### Point defects in crystals that contain boron and their calculated maximum atomic spin moment and gap between filled and empty levels

The table below lists the maximum atomic spin moment and gap between filled and empty levels of 7 point defects in crystals that contain boron, all of which were calculated with PBE in ABINIT.

| crystal | crystal structure | defect | max. spin moment of an atom (μB) | gap between filled and empty levels (eV) |
|---|---|---|---|---|
| Al6GaBN8 | P-42m | Al vacancy (site 3 of 3), cell of 31 atoms | 0.41 | 0.560 |
| B3SbP2 | P3m1 | P vacancy (site 1 of 2), cell of 23 atoms | 0.39 | 0.406 |
| Al5BP6 | Cm | H interstitial, cell of 37 atoms | 0.32 | 0.359 |
| AlBN2 | Cm | B interstitial, cell of 33 atoms | 0.20 | 0.240 |
| Al3GaB2N6 | Cm | Al interstitial, cell of 37 atoms | 0.17 | 0.150 |
| B6P | R-3m | P vacancy, cell of 27 atoms | 0.31 | 0.103 |
| BN | wurtzite | Ti-doped, cell of 48 atoms | 0.76 | 0.000 |

Sorting the crystals by gap between filled and empty levels does not bring their maximum atomic spin moment into any recognizable order. Of all the crystals listed, Ti-doped BN shows the largest maximum atomic spin moment (0.76 μB) and the Al interstitial in Al3GaB2N6 the smallest (0.17 μB).